## Maximum shift of a host atom, outward shift of the neighbours and defect formation energy in a set of selenium vacancies

The maximum shift of a host atom, outward shift of the neighbours and defect formation energy shown here for 9 selenium vacancies were obtained by calculation, with PET-OMat-S as the method and UPET as the program.

\begin{tabular}{lrrrrr}
\hline
crystal & crystal structure & defect & max. shift of a host atom (Å) & mean outward shift of neighbours (Å) & defect formation energy (eV) \\
\hline
Zn2Cd4Se3S3 & P3m1 & Se vacancy (next to 1 Cd and 3 Zn), cell of 35 atoms & 0.8 & -0.014 & 3.0 \\
Pb5Se2S3 & R-3m & Se vacancy, cell of 29 atoms & 0.2 & -0.033 & 2.2 \\
Mg2Cd4Se3S3 & P-3m1 & Se vacancy (site 2 of 2), cell of 35 atoms & 0.1 & 0.106 & 1.8 \\
B2SeC & R3m & Se vacancy, cell of 27 atoms & 0.4 & -0.314 & 0.6 \\
SrSe & rock salt & Se vacancy, cell of 31 atoms & 0.0 & 0.010 & 4.6 \\
Zn3TeSeS & P3m1 & Se vacancy, cell of 23 atoms & 0.9 & -0.146 & 3.3 \\
ZnSe & R3m & Se vacancy (site 2 of 4), cell of 31 atoms & 0.9 & -0.244 & 3.5 \\
GaMo4Se8 & F-43m & Se vacancy (3-fold site), cell of 25 atoms & 0.1 & -0.093 & 3.3 \\
Bi2SeO2 & I4/mmm & Se vacancy, cell of 24 atoms & 0.1 & 0.018 & 2.3 \\
\hline
\end{tabular}

The maximum shift of a host atom and the outward shift of the neighbours tend to run against each other. Where the maximum shift of a host atom is larger, the outward shift of the neighbours is mostly smaller. The tendency does not always hold. For the Se vacancy in Zn2Cd4Se3S3 the maximum shift of a host atom is 0.8 Å, for the Se vacancy in GaMo4Se8 it is 0.1 Å. The outward shift of the neighbours of the Se vacancy in Zn2Cd4Se3S3 is −0.014 Å, which is larger than the −0.093 Å of the Se vacancy in GaMo4Se8. Likewise, when we compare the Se vacancy in Mg2Cd4Se3S3 with the Se vacancy in SrSe, the Se vacancy in Mg2Cd4Se3S3 has the larger maximum shift of a host atom of the two, at 0.1 Å versus 0.0 Å, whereas its outward shift of the neighbours, 0.106 Å, is larger than that of the Se vacancy in SrSe, which is 0.010 Å.

The defects are neutral, and their energies refer to atoms exchanged with the pure elements.